Results for point defects in crystals that contain fluorine: change in volume per atom, maximum gap near the Fermi level, maximum atomic spin moment and distance to the site's neighbours

With PBEsol in GPAW 26.7.0, the change in volume per atom, maximum gap near the Fermi level, maximum atomic spin moment and distance to the site's neighbours were calculated for 10 point defects in crystals that contain fluorine, and the table collects the results.

```
crystal    crystal structure                      defect  change in volume (%)  max. gap near the Fermi level (eV)  max. spin moment of an atom (μB)  mean distance to neighbours (Å)
MnF2                P4_2/mnm  Fe-doped, cell of 24 atoms                -1.070                                1.17                             4.415                            2.084
NaF                rock salt  Co-doped, cell of 32 atoms                -1.098                                4.55                             1.887                            2.253
BaAlBO3F2              P-62c                      25% La                -1.649                                6.11                             0.398                            2.790
KIF4                  I4/mcm  Se-doped, cell of 24 atoms                -2.098                                1.67                             0.366                            1.918
BaSrI2F2              P2_1/m   S-doped, cell of 24 atoms                -0.773                                2.50                             0.340                            3.055
SrClF                 P4/nmm  Te-doped, cell of 24 atoms                 4.503                                3.87                             0.324                            3.397
PbF2                    Pnma                    12.5% In                -0.984                                2.21                             0.301                            2.418
KGaF4                  I-4m2  Zn-doped, cell of 30 atoms                 0.623                                4.20                             0.245                            1.825
Ba3CdF8                   Pm   K-doped, cell of 24 atoms                -0.300                                4.95                             0.166                            2.835
NaAsF6                   R-3  Si-doped, cell of 32 atoms                 1.564                                5.20                             0.126                            1.700
```

The change in volume per atom ranges from -2.098 % for Se-doped KIF4 to 4.503 % for Te-doped SrClF. The change in volume per atom and the maximum atomic spin moment tend to move in opposite directions across the table. A counterexample is Fe-doped MnF2, whose change in volume per atom of -1.070 % is larger than the -2.098 % of Se-doped KIF4, while its maximum atomic spin moment, 4.415 μB, is larger than the 0.366 μB found for Se-doped KIF4. The comparison of Te-doped SrClF with K-doped Ba3CdF8 runs counter to the tendency as well: a larger change in volume per atom, 4.503 % as opposed to -0.300 %, goes with a maximum atomic spin moment that is larger, 0.324 μB as opposed to 0.166 μB.